Crystals of three elements: minimum optical phonon frequency and effective electron mass

Below are 7 crystals of three elements. We calculated their minimum optical phonon frequency and effective electron mass with PBEsol, using Quantum ESPRESSO.

| crystal | structure | min. optical phonon at Γ (cm⁻¹) | electron mass (mₑ) |
|---|---|---|---|
| ScBN2 | R3m | 166 | 1.28 |
| AgBO2 | I-42d | 106 | 0.49 |
| Na3AgO | Pm-3m | 87 | 0.18 |
| ScAgO2 | P6_3/mmc | 38 | 0.58 |
| SrAg2Te2 | P-3m1 | 32 | 0.10 |
| Cs2HgTe2 | Pbam | 14 | 0.35 |
| ScGaO3 | cubic perovskite | -299 | 0.66 |

In this table, minimum optical phonon frequency and effective electron mass show no clear relation. Group the crystals by whether they contain scandium. The 3 that do have a mean effective electron mass of 0.84 mₑ. Those that do not have a mean of 0.28 mₑ.

Negative entries in the phonon table are imaginary frequencies. If one appears, the structure is not stable as given.